For 8 films that contain tungsten, we collect here the work function, density of states near the Fermi level and surface energy as calculated with PBEsol using the unnamed code.

```
crystal	crystal structure	film	work function (eV)	DOS within 0.2 eV of the Fermi level (states/eV per atom)	surface energy (J/m²)
VW2Si6(010)	C2/m	9.0 Å	4.36	0.646	2.498
WO2(001)	rutile	8.0 Å	3.61	0.478	1.877
WMoC(11-20)	P3m1	7.6 Å	4.21	0.720	3.522
NbW8(100)	I4/mmm	19.0 Å	4.43	0.601	4.348
WSiO4(100)	Cmmm	9.5 Å	5.32	0.113	1.727
TaWSi4(010)	Cmmm	8.0 Å	4.30	0.392	2.430
WP2(100)	C2/m	11.1 Å	4.71	0.430	1.796
WMoN2(100)	Pmm2	7.1 Å	4.49	0.633	2.222
```

Among these crystals, WMoC(11-20) has the highest density of states near the Fermi level at 0.720 states/eV per atom, while WSiO4(100) has the lowest at 0.113 states/eV per atom. The density of states near the Fermi level and the surface energy tend to rise together, with a higher density of states near the Fermi level generally accompanied by a higher surface energy. Still, there are departures from the trend, such as VW2Si6(010) and NbW8(100). Here VW2Si6(010) has the higher density of states near the Fermi level, at 0.646 states/eV per atom against 0.601 states/eV per atom, while its surface energy is lower, at 2.498 J/m² against 4.348 J/m². We see a further exception when comparing WO2(001) with TaWSi4(010). The density of states near the Fermi level is higher for WO2(001) than for TaWSi4(010) (0.478 states/eV per atom and 0.392 states/eV per atom), whereas the surface energy of WO2(001), 1.877 J/m², is lower than the 2.430 J/m² of TaWSi4(010). Of the crystals in the table, 3 contain silicon. Their mean density of states near the Fermi level is 0.384 states/eV per atom, against 0.572 states/eV per atom for the others.